Calculation of mean nearest-neighbour distances for crystals of two elements

The mean nearest-neighbour distances of 8 crystals of two elements have been calculated with LDA, using VASP. The results are collected in the following table. The mean atomic mass is included for reference and follows from the formula rather than from the calculations.

\begin{tabular}{lrrr}
\hline
crystal & structure & mean atomic mass (u) & mean nearest-neighbour distance (Å) \\
\hline
Si5Ge & I-4m2 & 36 & 2.3533 \\
SiGe & Cm & 50 & 2.3685 \\
MnCo & WC type & 57 & 2.3819 \\
NiCu & CsCl type & 61 & 2.3885 \\
Ru8W & I4/mmm & 110 & 2.6435 \\
GaSi3 & Fm-3m & 38 & 2.6925 \\
SiSn & I-4m2 & 73 & 2.7487 \\
InPt7 & Fm-3m & 185 & 2.7828 \\
\hline
\end{tabular}

Where the mean nearest-neighbour distance is larger, the mean atomic mass is mostly higher too. One exception is given by GaSi3, whose mean nearest-neighbour distance (2.6925 Å) is larger than that of MnCo (2.3819 Å) while its mean atomic mass (38 u) is lower than that of MnCo (57 u). Of all entries, InPt7 has the largest mean nearest-neighbour distance, at 2.7828 Å, while Si5Ge has the smallest, at 2.3533 Å.